Each row is one of 12 films with (10-10) faces, and the columns give its surface energy, density of states near the Fermi level, work function and mean nearest-neighbour distance as calculated with r2SCAN using VASP 6.6.1.

| crystal | crystal structure | film | surface energy (J/m²) | DOS within 0.2 eV of the Fermi level (states/eV per atom) | work function (eV) | mean nearest-neighbour distance (Å) |
|---|---|---|---|---|---|---|
| ZrTi2N3(10-10) | P-3m1 | 8.0 Å | 2.7 | 0.45 | 4.0 | 2.030 |
| Ta2NbC3(10-10) | P-3m1 | 5.4 Å | 3.3 | 0.34 | 4.2 | 2.038 |
| Nb6C5N(10-10) | P-31m | 4.6 Å | 3.4 | 0.90 | 4.0 | 2.064 |
| NiRuSi(10-10) | P-62m | 5.8 Å | 2.3 | 0.97 | 5.0 | 2.382 |
| AlP(10-10) | NiAs type | 15.5 Å | 1.2 | 0.17 | 6.0 | 2.485 |
| Pd2As(10-10) | P-62m | 17.3 Å | 0.9 | 0.44 | 4.8 | 2.503 |
| Ta2NbP3(10-10) | P-62m | 19.7 Å | 2.7 | 0.27 | 4.3 | 2.512 |
| Ir(10-10) | hcp | 7.1 Å | 2.4 | 1.27 | 5.4 | 2.634 |
| Sc2Al(10-10) | P6_3/mmc | 8.4 Å | 1.5 | 0.73 | 3.7 | 2.866 |
| LaInPt(10-10) | P-62m | 6.6 Å | 1.1 | 0.78 | 2.6 | 2.875 |
| CaCdPb(10-10) | P-62m | 13.3 Å | 0.8 | 0.32 | 3.1 | 3.077 |
| Mg2Sc(10-10) | P6_3/mmc | 5.5 Å | 0.9 | 1.27 | 3.5 | 3.114 |

In most cases a crystal with a larger mean nearest-neighbour distance than another has a lower surface energy. An exception is Ir(10-10): its mean nearest-neighbour distance is larger than that of AlP(10-10) (2.634 Å against 2.485 Å), yet its surface energy is higher (2.4 J/m² against 1.2 J/m²). Nb6C5N(10-10) has the highest surface energy, 3.4 J/m², and CaCdPb(10-10) the lowest, 0.8 J/m². Averaged over the 3 crystals that contain niobium, the surface energy is 3.1 J/m². The remaining crystals average 1.5 J/m². For Pd2As(10-10) the mean nearest-neighbour distance is 2.503 Å and the surface energy 0.9 J/m². For Ta2NbP3(10-10) these are 2.512 Å and 2.7 J/m²: nearly the same mean nearest-neighbour distance, clearly different surface energy.